The following 16 single layers are listed with their ionisation energy, band gap and electron affinity, as calculated in VASP with HSE06. Structures: relaxed with PBEsol prior to these calculations.

```json
[
  {"crystal": "InCl3", "ionisation energy (eV)": 9.13, "band gap (eV)": 5.5, "electron affinity (eV)": 3.639},
  {"crystal": "Mg3BrCl5", "ionisation energy (eV)": 8.79, "band gap (eV)": 7.0, "electron affinity (eV)": 1.747},
  {"crystal": "CdHgCl4", "ionisation energy (eV)": 8.52, "band gap (eV)": 4.1, "electron affinity (eV)": 4.391},
  {"crystal": "BiSbCl6", "ionisation energy (eV)": 7.74, "band gap (eV)": 3.7, "electron affinity (eV)": 4.036},
  {"crystal": "SnBr2", "ionisation energy (eV)": 6.93, "band gap (eV)": 3.0, "electron affinity (eV)": 3.965},
  {"crystal": "Zr2SeS3", "ionisation energy (eV)": 6.54, "band gap (eV)": 1.5, "electron affinity (eV)": 5.067},
  {"crystal": "Hf4Se3S5", "ionisation energy (eV)": 6.41, "band gap (eV)": 1.5, "electron affinity (eV)": 4.872},
  {"crystal": "SnPb3I8", "ionisation energy (eV)": 6.41, "band gap (eV)": 2.9, "electron affinity (eV)": 3.558},
  {"crystal": "SnI2", "ionisation energy (eV)": 6.23, "band gap (eV)": 2.7, "electron affinity (eV)": 3.555},
  {"crystal": "Pt3SnSe8", "ionisation energy (eV)": 6.20, "band gap (eV)": 1.8, "electron affinity (eV)": 4.369},
  {"crystal": "CuBiCl4", "ionisation energy (eV)": 6.20, "band gap (eV)": 2.3, "electron affinity (eV)": 3.877},
  {"crystal": "ZrTiSnSe6", "ionisation energy (eV)": 6.04, "band gap (eV)": 0.8, "electron affinity (eV)": 5.223},
  {"crystal": "Ga2In4TeSe5", "ionisation energy (eV)": 5.96, "band gap (eV)": 2.0, "electron affinity (eV)": 3.949},
  {"crystal": "Bi6Te6Se2S", "ionisation energy (eV)": 5.85, "band gap (eV)": 1.5, "electron affinity (eV)": 4.398},
  {"crystal": "ZnGa2S4", "ionisation energy (eV)": 5.85, "band gap (eV)": 2.4, "electron affinity (eV)": 3.435},
  {"crystal": "SnPbO2", "ionisation energy (eV)": 5.20, "band gap (eV)": 3.3, "electron affinity (eV)": 1.865}
]
```

Crystals with a larger band gap mostly have a smaller electron affinity. CdHgCl4 and ZnGa2S4 depart from this. The band gap of CdHgCl4 is larger (4.1 eV against 2.4 eV), but its electron affinity is larger (4.391 eV against 3.435 eV). Compared with SnI2, BiSbCl6 too has the larger band gap (3.7 eV against 2.7 eV) but an electron affinity that is larger (4.036 eV against 3.555 eV). Band gap ranges from 0.8 eV for ZrTiSnSe6 to 7.0 eV for Mg3BrCl5.